Here are 11 films with (11-20) faces that contain tellurium, each with its mean nearest-neighbour distance and work function. The numbers come from calculations with PBEsol, run in VASP 6.6.1.

<table>
<tr><th>crystal</th><th>crystal structure</th><th>film</th><th>mean nearest-neighbour distance (Å)</th><th>work function (eV)</th></tr>
<tr><td>AgSbTe2(11-20)</td><td>R-3m</td><td>6.4 Å</td><td>2.87</td><td>4.6</td></tr>
<tr><td>CsNdTe2(11-20)</td><td>R-3m</td><td>4.6 Å</td><td>3.20</td><td>4.4</td></tr>
<tr><td>NiCuTeSe(11-20)</td><td>R3m</td><td>7.3 Å</td><td>2.37</td><td>4.8</td></tr>
<tr><td>Bi4Te3(11-20)</td><td>R-3m</td><td>11.2 Å</td><td>3.01</td><td>4.3</td></tr>
<tr><td>ZrTe(11-20)</td><td>NiAs type</td><td>7.4 Å</td><td>2.81</td><td>3.8</td></tr>
<tr><td>KNdTe2(11-20)</td><td>R-3m</td><td>4.6 Å</td><td>3.11</td><td>4.6</td></tr>
<tr><td>SnPbTe2(11-20)</td><td>R-3m</td><td>6.8 Å</td><td>3.08</td><td>4.4</td></tr>
<tr><td>PdPtTe2(11-20)</td><td>P-3m1</td><td>6.3 Å</td><td>2.65</td><td>4.7</td></tr>
<tr><td>MnTe(11-20)</td><td>wurtzite</td><td>6.6 Å</td><td>2.65</td><td>4.7</td></tr>
<tr><td>AuSbTe2(11-20)</td><td>R3m</td><td>8.3 Å</td><td>2.73</td><td>4.9</td></tr>
<tr><td>Ni2TeSe(11-20)</td><td>–</td><td>8 Å, Se at the surface</td><td>2.44</td><td>4.9</td></tr>
</table>

There is a clear tendency here. The mean nearest-neighbour distance is usually smaller when the work function is larger. The tendency does not hold for KNdTe2(11-20) and ZrTe(11-20). Of the two, KNdTe2(11-20) has the larger work function, at 4.6 eV compared with 3.8 eV. But its mean nearest-neighbour distance of 3.11 Å is larger than the 2.81 Å of ZrTe(11-20).